Using SevenNet-0+D3(BJ) calculations run in SevenNet 0.13.0, the outward shift of the neighbours, maximum shift of a host atom and defect formation energy were determined for 8 point defects in crystals that contain bromine. The results are shown below.

```
crystal    crystal structure                                     defect  mean outward shift of neighbours (Å)  max. shift of a host atom (Å)  defect formation energy (eV)
TiBrN                   Pmmn               Ti vacancy, cell of 23 atoms                                   0.2                          0.275                           8.6
Te6Br2O11               Cmcm  O vacancy (site 1 of 4), cell of 37 atoms                                   0.5                          0.483                           2.4
Hf2BrN2Cl                R3m  N vacancy (site 2 of 2), cell of 23 atoms                                   0.0                          0.128                           4.1
BeBr2                   Ibam               Br vacancy, cell of 29 atoms                                   0.5                          0.524                           0.7
K4Br2O                I4/mmm                O vacancy, cell of 34 atoms                                   0.2                          0.502                           3.2
BiSBr                   Pnma         S-on-Br antisite, cell of 24 atoms                                  −0.2                          0.220                           1.4
H6C6Br3N              P2_1/m  H vacancy (site 3 of 5), cell of 31 atoms                                  −0.1                          0.249                           2.5
Cs3I2Br                 Cmmm                I vacancy, cell of 23 atoms                                   0.0                          0.171                           2.0
```

Sorting the crystals by outward shift of the neighbours reveals a general tendency for the maximum shift of a host atom to be larger where the outward shift of the neighbours is larger. Comparing the N vacancy in Hf2BrN2Cl with the S-on-Br antisite in BiSBr shows a departure from the tendency: the N vacancy in Hf2BrN2Cl has the larger outward shift of the neighbours (0.0 Å versus −0.2 Å) but the smaller maximum shift of a host atom (0.128 Å versus 0.220 Å).

The energies listed are for neutral defects, where atoms are exchanged with the pure elements.